Table: maximum shift of a host atom and defect formation energy of point defects in crystals that contain nitrogen

For 10 point defects in crystals that contain nitrogen, the table lists maximum shift of a host atom and defect formation energy. These are calculated values, obtained with PBEsol in VASP 6.6.1.

| crystal | crystal structure | defect | max. shift of a host atom (Å) | defect formation energy (eV) |
|---|---|---|---|---|
| HfTaCN | R3m | Hf-on-Ta antisite, cell of 28 atoms | 0.02 | -1.189 |
| GaIn3N4 | P3m1 | N vacancy (site 4 of 4), cell of 31 atoms | 0.08 | 1.490 |
| ScAlN2 | P4/mmm | N vacancy (next to 2 Al and 4 Sc), cell of 31 atoms | 0.11 | 3.688 |
| Hf2Ti6CN7 | I4/mmm | N vacancy (site 1 of 3), cell of 31 atoms | 0.11 | 3.297 |
| AlGa2N3 | Imm2 | Ga vacancy, cell of 29 atoms | 0.19 | 7.582 |
| InAlN2 | Cm | In vacancy (site 1 of 3), cell of 35 atoms | 0.23 | 6.105 |
| InN | zinc blende | In vacancy, cell of 31 atoms | 0.24 | 6.515 |
| SiGeN2O | Cm | O vacancy (next to 2 Si), cell of 29 atoms | 0.24 | 5.709 |
| Hf3N4 | Fd-3m | Hf interstitial, cell of 29 atoms | 0.53 | 7.075 |
| Al2GaB3N6 | Cm | B vacancy (site 3 of 3), cell of 35 atoms | 0.66 | 5.867 |

Of all the crystals here, the Ga vacancy in AlGa2N3 has the highest defect formation energy (7.582 eV) and the Hf-on-Ta antisite in HfTaCN the lowest (-1.189 eV). On the whole, crystals with a higher defect formation energy also have a larger maximum shift of a host atom, though not without exceptions. The Ga vacancy in AlGa2N3 has a higher defect formation energy than the B vacancy in Al2GaB3N6 (7.582 eV against 5.867 eV), but its maximum shift of a host atom, 0.19 Å, is smaller than that of the B vacancy in Al2GaB3N6, 0.66 Å. All defects here are neutral, with energies given for exchange of atoms with the pure elements.